**Computed distance to the site's neighbours, maximum gap near the Fermi level and change in volume per atom for cobalt-doped crystals**

Calculated values of distance to the site's neighbours, maximum gap near the Fermi level and change in volume per atom for 16 cobalt-doped crystals are given below. All runs used PBEsol in VASP 6.6.1.

| crystal | crystal structure | defect | mean distance to neighbours (Å) | max. gap near the Fermi level (eV) | change in volume (%) |
|---|---|---|---|---|---|
| RbAgO | I4/mmm | Co-doped, cell of 36 atoms | 1.7502 | 0.798 | -0.9 |
| CsCuO | Cmcm | Co-doped, cell of 36 atoms | 1.7594 | 0.605 | -0.2 |
| NaCuO | I4/mmm | Co-doped, cell of 36 atoms | 1.7681 | 0.623 | -0.1 |
| AlF3 | R-3c | Co-doped, cell of 32 atoms | 1.8968 | 4.149 | 0.7 |
| CuCrO2 | C2/m | Co-doped, cell of 32 atoms | 1.9180 | 0.903 | -1.0 |
| ScAl2InO6 | R3 | Co-doped, cell of 40 atoms | 1.9286 | 1.596 | -0.3 |
| LiAlO2 | P3m1 | Co-doped, cell of 36 atoms | 1.9343 | 0.946 | 1.2 |
| FePO4 | P2_1/c | Co-doped, cell of 24 atoms | 1.9346 | 0.295 | 0.0 |
| ScAl3O6 | R3 | Co-doped, cell of 40 atoms | 1.9563 | 2.349 | -1.7 |
| InCuO2 | P6_3/mmc | Co-doped, cell of 32 atoms | 1.9616 | 0.374 | -3.8 |
| Fe2S3O12 | R-3 | Co-doped, cell of 34 atoms | 1.9799 | 0.462 | -1.1 |
| Sc2FeBiO6 | R3 | Co-doped, cell of 40 atoms | 2.0500 | 0.562 | -0.3 |
| BaLiF3 | cubic perovskite | Co-doped, cell of 40 atoms | 2.0893 | 4.788 | 1.6 |
| Li4NCl | C2/m | Co-doped, −1.5% biaxial strain in the (10-10) plane, cell of 24 atoms | 2.1127 | 0.673 | -1.2 |
| LiNbO3 | C2/m | Co-doped, cell of 30 atoms | 2.1240 | 1.149 | -3.6 |
| LuNiSb | half-Heusler | Co-doped, cell of 24 atoms | 2.6589 | 0.207 | 0.0 |

The largest maximum gap near the Fermi level in the table was found for Co-doped BaLiF3, at 4.788 eV. The smallest maximum gap near the Fermi level was that of Co-doped LuNiSb, at 0.207 eV. No clear tendency linked the distance to the site's neighbours to the maximum gap near the Fermi level among these crystals.